The table below holds mean nearest-neighbour distance and layer spacing for 9 sheets that contain selenium. All values were calculated with MACE-MPA-0+D3(BJ) using MACE 0.3.16.

```
crystal          form  mean nearest-neighbour distance (Å)  layer spacing (Å)
Bi3SbTe4Se2  2 layers                                 2.99            10.0227
WTeSe        3 layers                                 2.61             6.5805
Sb2Se3       3 layers                                 2.68             6.0765
ZrSe2        2 layers                                 2.69             6.0605
Sn3Se5S      2 layers                                 2.67             5.9972
Hf2Se3S      2 layers                                 2.60             5.9613
Hf3Se2S4     2 layers                                 2.56             5.8091
ZrPtSe2S2    4 layers                                 2.48             5.8012
Hf2SeS3      2 layers                                 2.55             5.7772
```

Range of mean nearest-neighbour distance: from 2.48 Å for ZrPtSe2S2 to 2.99 Å for Bi3SbTe4Se2. Where the layer spacing is larger, the mean nearest-neighbour distance is mostly larger too. Exception: WTeSe has the larger layer spacing (6.5805 Å vs 6.0605 Å for ZrSe2), but its mean nearest-neighbour distance is smaller (2.61 Å vs 2.69 Å).